# Table of lattice parameter a, basal-plane product of resistivity and mean free path and basal-plane Drude plasma energy for crystals of space group P3m1 that contain carbon

This page collects the calculated lattice parameter a, basal-plane product of resistivity and mean free path and basal-plane Drude plasma energy of 7 crystals of space group P3m1 that contain carbon, obtained with PBE in GPAW.

| crystal | a (Å) | basal-plane product of resistivity and mean free path (×10⁻¹⁶ Ω m²) | basal-plane Drude plasma energy (eV) |
|---|---|---|---|
| VMoC | 2.99 | 10.740 | 4.7 |
| TiMoC | 3.01 | 21.182 | 2.1 |
| TaWC | 3.10 | 11.778 | 5.4 |
| WSi2C3 | 3.11 | 18.685 | 3.1 |
| MoSi2C3 | 3.11 | 21.308 | 2.9 |
| TaSi2C3 | 3.18 | 24.372 | 2.5 |
| NbAlC2 | 3.56 | 36.341 | 2.4 |

On the whole, the basal-plane product of resistivity and mean free path is larger where the lattice parameter a is larger. One exception is TaWC compared with TiMoC: a larger lattice parameter a (3.10 Å against 3.01 Å), but a smaller basal-plane product of resistivity and mean free path (11.778 ×10⁻¹⁶ Ω m² against 21.182 ×10⁻¹⁶ Ω m²). VMoC (2.99 Å) and TiMoC (3.01 Å) hardly differ in lattice parameter a, but their basal-plane product of resistivity and mean free path is 10.740 ×10⁻¹⁶ Ω m² and 21.182 ×10⁻¹⁶ Ω m². Mean lattice parameter a: 3.04 Å for the 3 crystals that contain molybdenum, 3.24 Å for the others.